## Point defects in crystals that contain sulfur compared by defect formation energy, outward shift of the neighbours and gap between filled and empty levels

Below are the defect formation energy, outward shift of the neighbours and gap between filled and empty levels of 11 point defects in crystals that contain sulfur. They come from PBE+D3(BJ) calculations in VASP 6.6.1.

```
crystal    crystal structure                                                                               defect  defect formation energy (eV)  mean outward shift of neighbours (Å)  gap between filled and empty levels (eV)
W3MoS8                 P-6m2                                            W vacancy (site 1 of 2), cell of 47 atoms                          6.43                                -0.002                                      0.00
WMoS4                  P-6m2                                                   S-on-Mo antisite, cell of 24 atoms                          5.90                                 0.018                                      0.00
Mo2Se3S                 P3m1  Mo vacancy (next to 6 Se), −1% biaxial strain in the (0001) plane, cell of 23 atoms                          5.09                                -0.090                                      0.00
Mo4Se3S5                P3m1                                            S vacancy (site 5 of 5), cell of 35 atoms                          3.39                                 0.003                                      0.00
Sb2SeSI2              Pmn2_1                                     S-on-Sb antisite (3-fold site), cell of 24 atoms                          1.87                                 0.004                                      0.09
HfSnS4                 P-3m1                                           S vacancy (next to 3 Sn), cell of 23 atoms                          1.86                                 0.003                                      0.54
MoS2                     R3m  S vacancy (site 2 of 2), +1.5% biaxial strain in the (0001) plane, cell of 35 atoms                          1.82                                -0.008                                      0.21
HfSnSe2S2                 Pm                           Se-on-S antisite (next to 1 Hf and 2 Sn), cell of 24 atoms                          0.32                                 0.025                                      0.00
W3MoSe6S2                 Pm                                     Mo-on-W antisite (site 2 of 3), cell of 24 atoms                         -0.35                                -0.003                                      0.78
WSeS                      Cm                                     S-on-Se antisite (site 1 of 4), cell of 24 atoms                         -0.57                                -0.024                                      0.87
GeSnSe3S                P3m1                                                  Sn-on-Ge antisite, cell of 24 atoms                         -0.59                                 0.093                                      0.18
```

Crystals with a higher defect formation energy tend to have a smaller gap between filled and empty levels. An exception is the S-on-Sb antisite in Sb2SeSI2. Its defect formation energy of 1.87 eV is higher than the 0.32 eV of the Se-on-S antisite in HfSnSe2S2. Its gap between filled and empty levels of 0.09 eV is larger than the 0.00 eV of the Se-on-S antisite in HfSnSe2S2. The defect formation energy of the S-on-Sb antisite in Sb2SeSI2 (1.87 eV) is close to that of the S vacancy in HfSnS4 (1.86 eV). The gap between filled and empty levels, however, is 0.09 eV for the S-on-Sb antisite in Sb2SeSI2 and 0.54 eV for the S vacancy in HfSnS4.

Neutral defects are assumed throughout. Energies refer to the pure elements as the source and sink of atoms.